# Crystals of two elements and their volume per atom and Fermi velocity

We calculated volume per atom and Fermi velocity for 21 crystals of two elements with rSCAN, using VASP 6.6.1, and put the results in the table below.

| crystal | structure | volume per atom (Å³) | mean Fermi velocity (×10⁵ m/s) |
|---|---|---|---|
| CdTe | rock salt | 28.27 | 5.1 |
| ZrHf | WC type | 22.78 | 3.7 |
| ScSe | rock salt | 20.36 | 6.6 |
| ZnSe | rock salt | 18.77 | 4.2 |
| TaNb | CsCl type | 18.13 | 5.5 |
| HfPt | CsCl type | 18.10 | 6.5 |
| Ag2Au | CdI2 type | 17.32 | 13.7 |
| LaO | rock salt | 16.96 | 7.1 |
| LuPt3 | Cu3Au type | 16.73 | 4.2 |
| InPt3 | Cu3Au type | 16.22 | 4.2 |
| WGe | WC type | 15.86 | 5.1 |
| NdO | rock salt | 15.70 | 3.2 |
| HfRh3 | Cu3Au type | 14.94 | 4.7 |
| Zn3Au | Cu3Au type | 14.86 | 13.0 |
| VAl3 | I4/mmm | 14.40 | 2.2 |
| TiNi | CsCl type | 13.33 | 3.5 |
| NbN | NiAs type | 11.03 | 4.3 |
| WN | NiAs type | 9.99 | 8.2 |
| CoO | rock salt | 9.27 | 0.8 |
| VN | P4/nmm | 8.64 | 4.8 |
| VN | rock salt | 8.60 | 4.4 |

Sorting by Fermi velocity doesn't put volume per atom in any recognisable order here. The highest Fermi velocity in the table belongs to Ag2Au, at 13.7 ×10⁵ m/s, and the lowest to CoO, at 0.8 ×10⁵ m/s.